**Crystals that contain phosphorus: band gap, density and effective hole mass**

This page collects calculated band gap, density and effective hole mass for 6 crystals that contain phosphorus. The calculations used optB88-vdW as implemented in VASP 6.6.1.

| crystal | structure | band gap (eV) | density (g/cm³) | hole mass (mₑ) |
|---|---|---|---|---|
| SnPBr | P3m1 | 0.46 | 4.658 | 0.5 |
| GaBP2 | P-4m2 | 0.49 | 3.712 | 0.2 |
| MgSiAsP | I2_12_12_1 | 1.37 | 2.923 | 0.3 |
| Al2InAsP2 | P3m1 | 1.45 | 3.611 | 0.2 |
| LiPN2 | I-42d | 3.90 | 2.912 | 1.3 |
| MgP2O6 | C2/m | 4.89 | 3.004 | 2.1 |

At the two ends of the band gap range are MgP2O6, with 4.89 eV, and SnPBr, with 0.46 eV. There is a general tendency for the band gap to be smaller in crystals where the density is higher. Al2InAsP2 goes against this tendency. Its density is higher than that of MgSiAsP (3.611 g/cm³ against 2.923 g/cm³), yet its band gap is larger (1.45 eV against 1.37 eV). Similar densities do not imply similar band gaps: MgSiAsP and LiPN2 have densities of 2.923 g/cm³ and 2.912 g/cm³ but band gaps of 1.37 eV and 3.90 eV.